Crystals that contain bismuth: density of states near the Fermi level and bulk modulus

With LDA in GPAW 26.7.0, the density of states near the Fermi level and bulk modulus were calculated for 6 crystals that contain bismuth. The table collects the results. Of the listed quantities, only the mean atomic mass is not a calculated result, since the formula fixes it.

| crystal | structure | DOS within 0.2 eV of the Fermi level (states/eV per atom) | bulk modulus (GPa) | mean atomic mass (u) |
|---|---|---|---|---|
| CoBi | NiAs type | 0.8 | 136.6 | 134 |
| LaBi3 | Cu3Au type | 0.6 | 63.3 | 191 |
| BaBi3 | Cu3Au type | 0.5 | 49.8 | 191 |
| Ag3Bi | Cu3Au type | 0.3 | 104.2 | 133 |
| InBi3N4 | Pm-3m | 0.2 | 145.3 | 100 |
| ScBi | rock salt | 0.2 | 70.5 | 127 |

Of all entries, InBi3N4 has the highest bulk modulus (145.3 GPa) and BaBi3 the lowest (49.8 GPa). As a tendency, mean atomic mass drops as bulk modulus grows. Entries with a higher bulk modulus generally show a lower mean atomic mass. One exception is CoBi: its bulk modulus is higher than that of ScBi (136.6 GPa against 70.5 GPa), yet its mean atomic mass is higher, at 134 u against 127 u.